The table below lists the surface energy and mean nearest-neighbour distance of 14 films that contain tantalum, which I calculated with MACE-MPA-0 in MACE 0.3.16.

| crystal | crystal structure | film | surface energy (J/m²) | mean nearest-neighbour distance (Å) |
|---|---|---|---|---|
| ScTaO4(010) | P2/c | 17.0 Å | 0.771 | 1.9513 |
| TaAlO4(001) | C2/m | 12.3 Å | 0.772 | 1.8793 |
| TaZn2N3(100) | Cmc2_1 | 9.7 Å | 0.904 | 1.9506 |
| LiTaO3(11-20) | R3c | 10.4 Å | 1.150 | 1.9079 |
| LuTaO4(001) | P2/c | 10.5 Å | 1.288 | 1.9541 |
| TiTa2Nb2N5(100) | C2/m | 13.9 Å | 1.350 | 2.1070 |
| TaGe2(0001) | P6_222 | 9.1 Å | 1.478 | 2.6709 |
| TiTa(010) | Cmmm | 4.6 Å | 1.848 | 2.6557 |
| TaN(10-10) | NiAs type | 7.7 Å | 1.871 | 2.1576 |
| HfTaNbC3(110) | I4mm | 4.5 Å | 1.937 | 2.1647 |
| TaMn2Al(110) | Heusler | 4.2 Å | 2.232 | 2.4648 |
| TaRu(11-20) | R-3m | 4.4 Å | 2.265 | 2.6343 |
| Ta2Ni(101) | I4/mcm | 5.7 Å | 2.442 | 2.5349 |
| TaW(010) | Cmmm | 9.2 Å | 2.772 | 2.7614 |

Of all the crystals in the table, TaW(010) came out with the highest surface energy, 2.772 J/m², while ScTaO4(010) came out with the lowest surface energy, 0.771 J/m². Crystals with a larger mean nearest-neighbour distance mostly had a higher surface energy as well.

One exception was TaGe2(0001): its mean nearest-neighbour distance was larger than that of TaMn2Al(110) (2.6709 Å against 2.4648 Å), yet its surface energy was lower (1.478 J/m² against 2.232 J/m²). The comparison of ScTaO4(010) with LiTaO3(11-20) was one more case that did not follow the trend. The mean nearest-neighbour distance was larger for ScTaO4(010), at 1.9513 Å compared with 1.9079 Å for LiTaO3(11-20), yet the surface energy of ScTaO4(010) was lower, at 0.771 J/m² compared with 1.150 J/m². I split the table into the 4 crystals that contain oxygen and the remainder. The mean surface energy was 0.995 J/m² for the first group and 1.910 J/m² for the second.